**Calculated values: volume per atom and density of crystals of space group R3m that contain carbon**

This table gives calculated volume per atom and density for 11 crystals of space group R3m that contain carbon. The calculations used PBE and were run in the unnamed plane-wave code.

| crystal | volume per atom (Å³) | density (g/cm³) |
|---|---|---|
| Si5C3 | 12.355 | 2.96 |
| Sc2CO | 15.242 | 3.21 |
| Sc2SeC | 21.337 | 3.52 |
| Si7GeC8 | 10.708 | 3.54 |
| Al4SnC2 | 15.723 | 3.78 |
| Si3Ge3Sn2C2 | 19.607 | 4.77 |
| TaSi4C5 | 11.272 | 5.21 |
| GeSn2C | 22.856 | 5.85 |
| Si3Sn2Pb2C3 | 20.062 | 6.39 |
| SrTa3C6 | 12.575 | 9.28 |
| TaWSiC | 13.667 | 12.30 |

Within this set, the volume per atom does not follow the density in any recognizable way. In terms of atoms, density is the mean atomic mass divided by the volume each atom occupies. Expressed in u and Å³, the quotient times 1.6605 is the density in g/cm³.